**Results for films with (100) faces: minimum direct gap, electron affinity, mean nearest-neighbour distance and ionisation energy**

The minimum direct gap, electron affinity, mean nearest-neighbour distance and ionisation energy of 15 films with (100) faces were computed at the r2SCAN level with the unnamed code. The table below gives the results.

| crystal | crystal structure | film | minimum direct gap (eV) | electron affinity (eV) | mean nearest-neighbour distance (Å) | ionisation energy (eV) |
|---|---|---|---|---|---|---|
| LaTaSi2O8(100) | I-4m2 | 10.3 Å | 3.50 | 3.752 | 1.725 | 7.2 |
| AlGaO3(100) | C2/m | 11.9 Å | 4.13 | 3.336 | 1.802 | 7.4 |
| TeO2(100) | P4_12_12 | 7.3 Å | 3.54 | 2.594 | 1.871 | 6.0 |
| Sc2GaN3(100) | Cmc2_1 | 5.4 Å | 1.36 | 1.912 | 2.003 | 3.3 |
| HfO2(100) | P2_1/c | 15.1 Å | 4.25 | 3.285 | 2.045 | 7.5 |
| InAg2BS4(100) | I-4 | 5.5 Å | 1.31 | 4.284 | 2.126 | 5.6 |
| ZnP2(100) | Pna2_1 | 13.8 Å | 1.88 | 3.521 | 2.228 | 5.2 |
| Zn4TeSe2S(100) | I-42m | 8.5 Å | 0.98 | 3.828 | 2.333 | 4.7 |
| Ag3PSe4(100) | Pmn2_1 | 11.8 Å | 1.39 | 4.147 | 2.363 | 5.4 |
| Lu4S5O(100) | C2 | 14.7 Å | 2.97 | 2.920 | 2.405 | 5.8 |
| Ga5Sb3As2(100) | Imm2 | 6.3 Å | 0.62 | 4.603 | 2.527 | 5.0 |
| Al2Ga3Sb4As(100) | Imm2 | 4.3 Å | 1.06 | 4.090 | 2.551 | 5.2 |
| In3SbAsP(100) | Imm2 | 8.7 Å | 0.91 | 3.992 | 2.621 | 4.9 |
| GaIn4Sb5(100) | I-4m2 | 4.6 Å | 0.99 | 3.986 | 2.746 | 5.0 |
| Rb2SiI5Br(100) | I4mm | 7.9 Å | 1.06 | 4.948 | 2.845 | 6.0 |

Where the minimum direct gap was larger, the mean nearest-neighbour distance was usually smaller. Against this, Lu4S5O(100) had a larger minimum direct gap than InAg2BS4(100) (2.97 eV and 1.31 eV), while its mean nearest-neighbour distance was larger (2.405 Å and 2.126 Å). Across the table, the mean nearest-neighbour distance ranged from 1.725 Å for LaTaSi2O8(100) to 2.845 Å for Rb2SiI5Br(100).